# Density and volume per atom of crystals that contain carbon

I calculated the density and volume per atom of 9 crystals that contain carbon with HISS+SOC in the unnamed code, and the results are in the table below. I added the mean atomic mass for comparison. It comes from the formula, not from the calculations.

```
crystal  structure  density (g/cm³)  mean atomic mass (u)  volume per atom (Å³)
V6CN2        P-31m              6.3                 38.41                 10.12
TiV2C         Cmcm              6.0                 40.44                 11.15
ZrV2C         Cmcm              6.7                 51.28                 12.62
NbV2C         Cmcm              7.4                 51.70                 11.55
Nb6CN2       P-31m              8.3                 66.38                 13.32
TiTaAlC     P6_3mc              8.1                 66.95                 13.76
ZrTaAlC     P6_3mc              8.4                 77.79                 15.42
TaAlMoC     P6_3mc              9.7                 78.97                 13.49
Ta6CN2       P-31m             15.7                125.08                 13.23
```

The smallest volume per atom belongs to V6CN2, at 10.12 Å³. The largest belongs to ZrTaAlC, at 15.42 Å³. As a rule, a higher mean atomic mass goes with a larger volume per atom in this table, with some exceptions. Compare Ta6CN2 and TiTaAlC: the mean atomic mass is higher for Ta6CN2 (125.08 u, against 66.95 u), but the volume per atom is smaller (13.23 Å³, against 13.76 Å³). For the 4 crystals that contain vanadium, the average volume per atom is 11.36 Å³. For all the others it is 13.84 Å³. No uniform trend of the volume per atom accompanies the steps down the group in V6CN2 10.12 Å³, Nb6CN2 13.32 Å³, Ta6CN2 13.23 Å³. Calculations of this kind don't show whether all of these crystals can be made, and some of them exist only on paper.